We calculated the mean nearest-neighbour distance and density of 6 crystals that contain bismuth. The method was LDA+U, and the program was VASP 6.6.1. The results fill the table below. The mean atomic mass is simply worked out from the chemical formula, not from the calculations.

```
crystal                mean nearest-neighbour distance (Å)  mean atomic mass (u)  density (g/cm³)
GdBi (rock salt)                                      3.12                   183             9.97
LaPtBi (half-Heusler)                                 2.95                   181            11.37
DyPtBi (half-Heusler)                                 2.86                   189            13.03
YPtBi (half-Heusler)                                  2.86                   164            11.37
LuPtBi (half-Heusler)                                 2.83                   193            13.80
ScMn2BiO6 (R3)                                        2.00                    46             6.79
```

There is a clear trend. A higher density tends to come with a higher mean atomic mass. A few crystals may break it. Not every crystal fits. YPtBi has a higher density than GdBi, 11.37 g/cm³ against 9.97 g/cm³. Yet its mean atomic mass is lower, 164 u against 183 u. More room per atom explains the result. At 30.50 Å³, the atoms of GdBi have more space than those of YPtBi, at 23.99 Å³. This outweighs their greater mass and makes GdBi the less dense crystal.